The table below lists the effective electron mass and band gap of 8 crystals that contain oxygen, all calculated with PBEsol in Quantum ESPRESSO.

```
crystal,electron mass (mₑ),band gap (eV)
CaO2 (I4/mmm),1.40,2.83
Rb3LiO2 (Pn-3m),0.38,1.08
BaSr3O8 (Immm),0.60,2.62
Al2GaInO6 (P-6m2),0.27,2.03
TiSi2GeN4O2 (P1),1.90,2.63
MgAlGa3CdO8 (R3m),0.26,2.53
Na2TiMoO6 (R3),1.09,1.98
Si2SnPbO8 (Pmmm),0.22,0.84
```

There is a general tendency for the band gap to be larger where the effective electron mass is larger. The tendency breaks down for Rb3LiO2 and MgAlGa3CdO8: Rb3LiO2 has the larger effective electron mass of the two (0.38 mₑ against 0.26 mₑ), yet its band gap (1.08 eV) is smaller than that of MgAlGa3CdO8 (2.53 eV). The band gap is largest for CaO2 (2.83 eV) and smallest for Si2SnPbO8 (0.84 eV).